Films with (110) faces compared by band gap, ionisation energy and electron affinity

For 6 films with (110) faces, the band gap, ionisation energy and electron affinity were calculated with PBEsol+D3(BJ), using PySCF 2.15.1, and the results are collected in the following table. Relaxation of the crystal structures was carried out in advance with PBEsol.

| crystal | crystal structure | film | band gap (eV) | ionisation energy (eV) | electron affinity (eV) |
|---|---|---|---|---|---|
| AlP(110) | zinc blende | 9.7 Å | 0.9 | 5.9 | 5.0 |
| CdSe(110) | zinc blende | 12.9 Å | 1.1 | 5.7 | 4.6 |
| GeS2(110) | I-42d | 5.9 Å | 1.9 | 6.3 | 4.4 |
| InAgS2(110) | I-42d | 4.1 Å | 2.0 | 6.1 | 4.2 |
| InP(110) | zinc blende | 8.3 Å | 1.3 | 5.2 | 4.0 |
| CsCl(110) | rock salt | 7.3 Å | 3.9 | 5.2 | 1.3 |

Within this set, the largest electron affinity belongs to AlP(110) (5.0 eV), while the smallest electron affinity is found for CsCl(110) (1.3 eV). Crystals with a larger electron affinity tend, on the whole, to have a smaller band gap. GeS2(110) departs from this tendency. Its electron affinity is larger than that of InP(110) (4.4 eV against 4.0 eV), yet its band gap is larger (1.9 eV against 1.3 eV).